Computed minimum direct gap, volume per atom and density of crystals that contain copper

The following table gives calculated minimum direct gap, volume per atom and density for 10 crystals that contain copper. The calculations used PBE as implemented in VASP.

| crystal | minimum direct gap (eV) | volume per atom (Å³) | density (g/cm³) |
|---|---|---|---|
| InCu7O4 (R-3m) | 0.3 | 14.554 | 5.93 |
| NbCuO3 (R-3) | 1.2 | 11.821 | 5.74 |
| MgHfCu2Te4 (I-4) | 1.3 | 30.470 | 5.72 |
| NaCuTe2H2 (Pccm) | 1.3 | 25.493 | 3.73 |
| ZrZnCu2S4 (I-4) | 1.4 | 20.337 | 4.20 |
| ScCuS2 (I-42d) | 1.4 | 21.241 | 3.37 |
| AlCuC2O6 (R-3) | 1.5 | 9.494 | 3.68 |
| NaCuH2S2 (Pccm) | 1.6 | 17.129 | 2.47 |
| NbCu3Se4 (P-43m) | 1.8 | 23.492 | 5.30 |
| CsCu2Cl3 (Cmcm) | 1.9 | 28.490 | 3.56 |

A larger minimum direct gap tends to go with a lower density, although not in every case. One departure from the trend concerns NbCu3Se4 and ScCuS2. The minimum direct gap is 1.8 eV for NbCu3Se4 and 1.4 eV for ScCuS2, while the density is 5.30 g/cm³ and 3.37 g/cm³ respectively, so the density of NbCu3Se4 is higher.